# Density and volume per atom across a set of crystals that contain tin

VASP was used with PBE+D4 to calculate density and volume per atom. The calculations cover 9 crystals that contain tin. The table below gives the results. The mean atomic mass is not a calculated result. It follows directly from the chemical formula.

```
crystal         structure  mean atomic mass (u)  density (g/cm³)  volume per atom (Å³)
SnO2             fluorite                  50.2              7.5                  11.1
SnO2               rutile                  50.2              6.7                  12.4
TiSn            rock salt                  83.3              6.5                  21.4
SnSe                 Cmcm                  98.8              6.3                  25.9
SnSe            rock salt                  98.8              6.2                  26.6
Sr3SnO              Pm-3m                  79.5              4.9                  27.1
SnSe                 Pnma                  98.8              5.9                  27.9
SnSe               P4/nmm                  98.8              5.6                  29.2
CsSnI3   cubic perovskite                 126.5              4.5                  46.9
```

Of all crystals in the table, SnO2 (fluorite) has the highest density, with 7.5 g/cm³. CsSnI3 has the lowest, with 4.5 g/cm³. Sorting by density gives a rough picture of the volume per atom. Crystals with a higher density mostly have a smaller volume per atom. The tendency does not hold for every pair. For SnSe (Pnma), the density is higher than for Sr3SnO (5.9 g/cm³ and 4.9 g/cm³), but the volume per atom is larger (27.9 Å³ and 27.1 Å³). SnSe (Pnma) is the denser of the two crystals. Its volume per atom is larger than that of Sr3SnO. Its atoms, however, are heavier on average, at 98.8 u compared with 79.5 u.